**Maximum atomic spin moment and maximum gap near the Fermi level of lithium vacancies in crystals that contain oxygen from calculation**

The following table reports calculated maximum atomic spin moment and maximum gap near the Fermi level for 6 lithium vacancies in crystals that contain oxygen, obtained with PBE in CP2K 2026.2. The structures entering the calculations were taken from an earlier relaxation with PBEsol.

| crystal | crystal structure | defect | max. spin moment of an atom (μB) | max. gap near the Fermi level (eV) |
|---|---|---|---|---|
| Li2NbBiO6 | R-3 | Li vacancy, cell of 39 atoms | 0.17 | 1.40 |
| LiTaO3 | R3c | Li vacancy, cell of 39 atoms | 0.14 | 3.56 |
| NaLiNb2O6 | R3 | Li vacancy, cell of 39 atoms | 0.10 | 2.86 |
| Li2TaNbO6 | R3 | Li vacancy (site 1 of 2), cell of 39 atoms | 0.10 | 3.38 |
| NaLiTaNbO6 | R3 | Li vacancy, cell of 39 atoms | 0.10 | 4.22 |
| Li2MgMn3O8 | R-3m | Li vacancy, cell of 27 atoms | 2.83 | 0.96 |

A mean maximum atomic spin moment of 0.11 μB is found for the 3 crystals that contain tantalum, and one of 1.03 μB for all others. In general, the maximum gap near the Fermi level decreases as the maximum atomic spin moment increases, so that a larger maximum atomic spin moment mostly goes with a smaller maximum gap near the Fermi level. For the Li vacancy in LiTaO3 and the Li vacancy in NaLiNb2O6 the trend is reversed: the Li vacancy in LiTaO3 has the larger maximum atomic spin moment of the two (0.14 μB against 0.10 μB), while its maximum gap near the Fermi level is larger (3.56 eV against 2.86 eV).